The table lists maximum atomic spin moment and density of states near the Fermi level for 18 point defects in crystals that contain manganese. All values were calculated with PBEsol in GPAW.

| crystal | crystal structure | defect | max. spin moment of an atom (μB) | DOS within 0.4 eV of the Fermi level (states/eV per atom) |
|---|---|---|---|---|
| MnS | rock salt | 12.5% Cr | 3.789 | 0.61 |
| MnTe | Cmcm | I-doped, cell of 32 atoms | 3.688 | 0.58 |
| MnAuSn | half-Heusler | 25% Zn | 3.774 | 0.34 |
| MnAu | CsCl type | Au vacancy, cell of 31 atoms | 3.728 | 0.61 |
| MnCo4Ni3 | P-4m2 | 12.5% Fe | 2.803 | 1.16 |
| La2Mn3Ir3Ge4 | P2/m | 25% In | 2.732 | 0.68 |
| BaMn2As2 | I4/mmm | Y-doped, cell of 25 atoms | 3.175 | 0.71 |
| CsMn2P2 | I4/mmm | 25% As | 1.781 | 0.65 |
| MnCo2Ge | Heusler | 25% V | 2.997 | 0.52 |
| Mn2CdSi | P4/mmm | 25% In | 2.282 | 0.66 |
| CeMn2Ge2 | I4/mmm | Ce-on-Mn antisite, cell of 25 atoms | 1.988 | 1.58 |
| ScMnSi | P-62m | 16.7% As | 2.080 | 0.61 |
| Mn2Ge | P6_3/mmc | 16.7% As | 1.968 | 0.97 |
| Mn2As | P4/nmm | Mn vacancy (13-fold site), cell of 23 atoms | 2.931 | 0.75 |
| MnGa4 | Im-3m | Zn-doped, cell of 30 atoms | 0.946 | 0.35 |
| MnB2 | P6/mmm | Ag-doped, cell of 24 atoms | 2.202 | 0.37 |
| MnTe2 | Pa-3 | Bi-doped, cell of 24 atoms | 3.293 | 0.74 |
| MnGa | P4/mmm | 6.25% Mo, +1.5% biaxial strain in the (001) plane | 2.509 | 0.55 |

In this table, maximum atomic spin moment and density of states near the Fermi level show no clear relation. The maximum atomic spin moment of the Ce-on-Mn antisite in CeMn2Ge2 is 1.988 μB. For Mn2Ge with 16.7% As, it is 1.968 μB, nearly the same. But the density of states near the Fermi level values are 1.58 states/eV per atom and 0.97 states/eV per atom.